For 11 zinc vacancies, the table gives maximum atomic spin moment and defect formation energy as calculated with PBEsol in VASP 6.6.1.

```
crystal,crystal structure,defect,max. spin moment of an atom (μB),defect formation energy (eV)
Zn3Cd3SeS5,P3m1,"Zn vacancy (next to 3 S and 1 Se), cell of 35 atoms",0.0,3.792
Na2Zn2O3,P2_1/c,"Zn vacancy, cell of 27 atoms",0.2,4.771
MgZnO2,Cm,"Zn vacancy, +3% biaxial strain in the (11-20) plane, cell of 31 atoms",0.3,5.695
MgZnS2,P-4m2,"Zn vacancy, +1.5% biaxial strain in the (001) plane, cell of 31 atoms",0.2,4.659
Mg2Zn3CdO6,R3,"Zn vacancy, cell of 23 atoms",0.3,5.647
MgZn2O3,Cm,"Zn vacancy (site 1 of 4), cell of 35 atoms",0.2,5.665
HfZn2GeO6,R3,"Zn vacancy (site 2 of 2), cell of 39 atoms",0.1,5.130
Zn3SeS2,R3m,"Zn vacancy (site 1 of 6), cell of 35 atoms",0.0,3.756
Zn2Al3GaO8,Cm,"Zn vacancy (site 1 of 2), cell of 27 atoms",0.4,5.758
ScZnInO4,R3m,"Zn vacancy, cell of 27 atoms",0.4,5.837
Sc3Zn2InO8,Cm,"Zn vacancy (site 1 of 2), cell of 27 atoms",0.5,5.838
```

Defect formation energy and maximum atomic spin moment tend to rise together, with a higher defect formation energy mostly paired with a larger maximum atomic spin moment. Exceptions exist. For the Zn vacancy in HfZn2GeO6, the defect formation energy is 5.130 eV and the maximum atomic spin moment 0.1 μB, for the Zn vacancy in MgZnS2 they are 4.659 eV and 0.2 μB, so the defect formation energy of the Zn vacancy in HfZn2GeO6 is higher while its maximum atomic spin moment is smaller. Averaged over the 3 crystals that contain sulfur, the defect formation energy is 4.069 eV, against 5.543 eV for the others.

The energies given are for neutral defects whose atoms come from or go to the pure elements.